This table contains 16 crystals that contain tantalum. For each, the longitudinal speed of sound and elastic constant C12 were calculated with MACE-MPA-0 in MACE.

```
crystal           structure  longitudinal speed of sound (km/s)  C12 (GPa)
Mg7Ta                 Fm-3m                                4.92       44.8
ZrTaSi2                R-3m                                5.51       53.8
LiTa2AgO6                R3                                4.99       61.1
Na2TaAsO6               R-3                                6.12       91.1
CaTaO3     cubic perovskite                                6.26      100.0
CsLaTa2O6             Fm-3m                                5.48      103.6
ScTaO4                I-4m2                                6.35      103.9
TaAlC2               P4/mmm                                6.50      129.6
Ta2Co3Si4             P-3m1                                5.61      134.9
TaNbC                  P3m1                                5.92      166.0
TiTaO4              P-42_1m                                6.48      180.5
Ta2VSiC2               I4mm                                6.11      192.7
TaNbCo4               F-43m                                5.57      195.2
Ta2B              CdI2 type                                5.16      207.5
TaW2                 I4/mmm                                5.21      216.7
TaVW2                P4/mmm                                5.09      255.4
```

No consistent trend connects the elastic constant C12 with the longitudinal speed of sound here. In the table, the elastic constant C12 of TaVW2 (255.4 GPa) is the highest, and that of Mg7Ta (44.8 GPa) the lowest. Calculations of this kind do not show whether all of these crystals can be made. Some exist only on paper.